For 7 crystals of three elements, the density, formation energy and mean nearest-neighbour distance were calculated with PBEsol, using the unnamed code, and are collected in the table. No calculation is involved in the mean atomic mass, which is fixed by the formula.

| crystal | density (g/cm³) | formation energy (eV/atom) | mean nearest-neighbour distance (Å) | mean atomic mass (u) |
|---|---|---|---|---|
| CsRb3F4 (Pm-3m) | 4.1 | -2.65 | 2.856 | 58.16 |
| Al2NiPt (Heusler) | 9.7 | -0.83 | 2.573 | 76.93 |
| Cu2AgRh (P3m1) | 10.5 | 0.14 | 2.566 | 84.47 |
| Zn3CdS4 (P-4m2) | 4.4 | -0.77 | 2.349 | 54.60 |
| Ta2BP (R-3m) | 12.1 | -0.69 | 2.338 | 100.92 |
| Hf3Ta5C5 (Cm) | 14.2 | -0.72 | 2.183 | 115.41 |
| B2SbAs (Pmm2) | 5.8 | 0.22 | 2.145 | 54.58 |

Crystals with a higher formation energy mostly have a smaller mean nearest-neighbour distance. One exception is given by Cu2AgRh and Hf3Ta5C5, with values of formation energy of 0.14 eV/atom and -0.72 eV/atom and values of mean nearest-neighbour distance of 2.566 Å and 2.183 Å. Here the crystal with the higher formation energy, Cu2AgRh, has the larger mean nearest-neighbour distance. The formation energy is highest for B2SbAs and lowest for CsRb3F4, with values of 0.22 eV/atom and -2.65 eV/atom respectively.